## Calculated band gap, mean nearest-neighbour distance and formation energy for crystals of space group P4/mmm that contain phosphorus

I calculated the band gap, mean nearest-neighbour distance and formation energy for 8 crystals of space group P4/mmm that contain phosphorus with PBEsol, using CP2K 2026.2, and put the results in the table below. The values for mean atomic mass follow from the formula alone and weren't calculated.

| crystal | band gap (eV) | mean atomic mass (u) | mean nearest-neighbour distance (Å) | formation energy (eV/atom) |
|---|---|---|---|---|
| Sr2NbPO6 | 0.00 | 40 | 2.127 | -2.5032 |
| Ca6AsPCl6 | 1.93 | 40 | 2.826 | -2.0560 |
| BaTaPO2 | 0.00 | 76 | 2.326 | -2.0405 |
| Ca6SbPCl6 | 1.84 | 43 | 2.837 | -1.9769 |
| Ca6BiPCl6 | 1.76 | 50 | 2.842 | -1.9197 |
| Ba3ZnP2O | 0.34 | 79 | 2.511 | -1.2412 |
| ScAlP2 | 0.00 | 33 | 2.578 | -0.8959 |
| NaP | 0.00 | 27 | 2.794 | -0.0784 |

As a rule, a larger mean nearest-neighbour distance goes along with a larger band gap in this table, though it doesn't hold for every pair. One exception is Ca6BiPCl6 compared with Ca6AsPCl6: the mean nearest-neighbour distance of Ca6BiPCl6 is larger (2.842 Å against 2.826 Å), but its band gap is smaller, at 1.76 eV against 1.93 eV. For the 3 crystals that contain calcium, the mean band gap is 1.84 eV. For all the others it is 0.07 eV.

These results don't settle whether all of the crystals can be made. Some are known only from calculations.